Computed density and Debye temperature for a set of crystals of space group P1

We report the density and Debye temperature of 10 crystals of space group P1. Every value results from a calculation with PET-OMat-S in UPET 0.3.1.

```
crystal       density (g/cm³)  elastic Debye temperature (K)
Ta3Nb3P2N4               10.1                            499
MgZnGeSnN4                5.4                            523
AlGaBiP                   5.2                            253
Cd4TeSe2S                 5.2                            180
CdAg2HgAs2S6              5.1                            186
ZnCdSn2As2P2              5.0                            270
WMo3O12                   4.9                            350
Y2Al3GaN6                 4.4                            582
Al3Ga3AsP5                3.4                            444
Li6Sb2SeS5                2.9                            292
```

Of all entries, Ta3Nb3P2N4 shows the highest density, at 10.1 g/cm³, while Li6Sb2SeS5 shows the lowest density, at 2.9 g/cm³. The Debye temperature and the density show no clear relation in this table. Averaged over the 3 crystals that contain nitrogen, the density is 6.6 g/cm³. The other crystals give a mean of 4.5 g/cm³.